Comparing elastic constant C12 and lattice parameter a across crystals of space group P6_3/mmc

We calculated the elastic constant C12 and lattice parameter a of 10 crystals of space group P6_3/mmc with rVV10. The calculations were run in the unnamed plane-wave code. The results are in the table. The column with the mean atomic mass needs no calculation. The formula is enough to find it.

```
crystal  mean atomic mass (u)  C12 (GPa)  a (Å)
B3AsN2                  22.56     256.48  2.905
BN                      12.41     189.68  2.516
WO2                     71.95     168.49  2.859
BP                      20.89     103.18  3.219
NbS2                    52.34      63.42  3.374
MoS2                    53.36      55.06  3.215
TaSe2                  112.96      51.05  3.496
NbSe2                   83.62      47.00  3.507
WSe2                   113.93      37.74  3.352
WTe2                   146.35      26.26  3.597
```

The elastic constant C12 is highest for B3AsN2, at 256.48 GPa. It is lowest for WTe2, at 26.26 GPa. The elastic constant C12 and the mean atomic mass tend to move in opposite directions. A crystal with a higher elastic constant C12 usually has a lower mean atomic mass.

WO2 and NbS2 go against this trend. The elastic constant C12 of WO2 is higher (168.49 GPa against 63.42 GPa). But its mean atomic mass is higher (71.95 u against 52.34 u). The 3 crystals that contain boron have a mean elastic constant C12 of 183.11 GPa. For the rest, the mean is 64.15 GPa.